Calculated band gap and formation energy for crystals that contain sodium

The table lists the band gap and formation energy of 10 crystals that contain sodium, calculated with PBE+D3(BJ) in Quantum ESPRESSO. The mean atomic mass is not a result of the calculations but follows directly from the chemical formula. It should be kept in mind that such calculations do not show whether every crystal listed can be made. Some have so far been described only on paper.

| crystal | structure | band gap (eV) | formation energy (eV/atom) | mean atomic mass (u) |
|---|---|---|---|---|
| NaHg3O2 | Pmma | 0.0 | -0.30 | 109 |
| NaSbTe2 | R-3m | 0.7 | -0.45 | 100 |
| NaSbTe2 | P4/mmm | 0.0 | -0.36 | 100 |
| NaAuICl | Pmm2 | 0.8 | -0.82 | 96 |
| NaAlTe2 | Amm2 | 0.0 | -0.43 | 76 |
| NaBiCl4 | C2/m | 2.7 | -1.38 | 62 |
| NaAlBr4 | Cmmm | 2.2 | -1.40 | 62 |
| NaGaSeS | P-6m2 | 0.0 | -0.34 | 51 |
| Na2Be2SbAs | P-6m2 | 0.7 | -0.22 | 43 |
| NaLiH8C6N6O8 | P1 | 4.6 | -0.91 | 11 |

A mean band gap of 0.2 eV is found for the 3 crystals that contain tellurium, against 1.6 eV for the rest. For the majority of entries, a larger band gap is accompanied by a lower formation energy. Comparing Na2Be2SbAs with NaSbTe2 (P4/mmm) gives a counterexample. The band gap of Na2Be2SbAs (0.7 eV) exceeds that of NaSbTe2 (P4/mmm) (0.0 eV), while the formation energy of Na2Be2SbAs (-0.22 eV/atom) is higher than that of NaSbTe2 (P4/mmm) (-0.36 eV/atom).